Table of minimum optical phonon frequency and elastic constant C44 for crystals of space group P4/nmm

Values of minimum optical phonon frequency and elastic constant C44 for 13 crystals of space group P4/nmm are given below. They were computed with the unnamed code using r2SCAN.

```
crystal  min. optical phonon at Γ (cm⁻¹)  C44 (GPa)
TaNbN                              99.13       90.9
WO3                              -172.41       60.7
TaNbC2                            126.86      183.6
LiMgBi                             51.27       29.8
TaNb                              103.20       36.6
NaAgTe                             30.11       12.9
ZrGeTe                             67.99       25.6
WSiAs                             115.60       96.5
TaVN                              109.18      129.6
ZrIrP2                             62.92       76.0
BaGa2                              73.39       18.6
LaMgBN                             94.27       56.3
LiMgSb                             75.42       36.5
```

- Among the crystals listed, elastic constant C44 is highest for TaNbC2 and lowest for NaAgTe, with 183.6 GPa and 12.9 GPa respectively.
- The data show a general tendency for elastic constant C44 to increase as minimum optical phonon frequency increases.
- BaGa2 and WO3 do not follow this tendency. The minimum optical phonon frequency of BaGa2 is higher (73.39 cm⁻¹ vs. -172.41 cm⁻¹), yet its elastic constant C44 is lower than that of WO3 (18.6 GPa vs. 60.7 GPa).
- Mean elastic constant C44: 110.2 GPa for the 4 crystals that contain tantalum, 45.9 GPa for the rest.

In the phonon tables, imaginary frequencies are listed as negative numbers. Any such entry indicates that the structure is not stable in this form.